For 8 crystals of space group R-3c that contain carbon, the formation energy, band gap and lattice parameter a were calculated with r2SCAN, using VASP 6.6.1. The results are given in the table below.

```
crystal	formation energy (eV/atom)	band gap (eV)	a (Å)
ZnSe3C	0.1860	0.26	6.0994
ZnCS3	-0.0770	0.77	5.7511
Zr3C2	-0.7784	0.00	5.7499
Pd3C	0.1330	0.00	5.0739
CaCO3	-2.4595	5.73	5.0141
CoCO3	-1.4214	1.43	4.6581
Fe3C	0.1332	0.00	4.6481
Co3C	0.1960	0.00	4.5851
```

The table shows a tendency for the formation energy to be lower in crystals whose band gap is larger. An exception is found in ZnSe3C and Zr3C2: although the band gap of ZnSe3C is larger (0.26 eV against 0.00 eV), its formation energy is higher than that of Zr3C2 (0.1860 eV/atom against −0.7784 eV/atom). The formation energy ranges from −2.4595 eV/atom for CaCO3 to 0.1960 eV/atom for Co3C.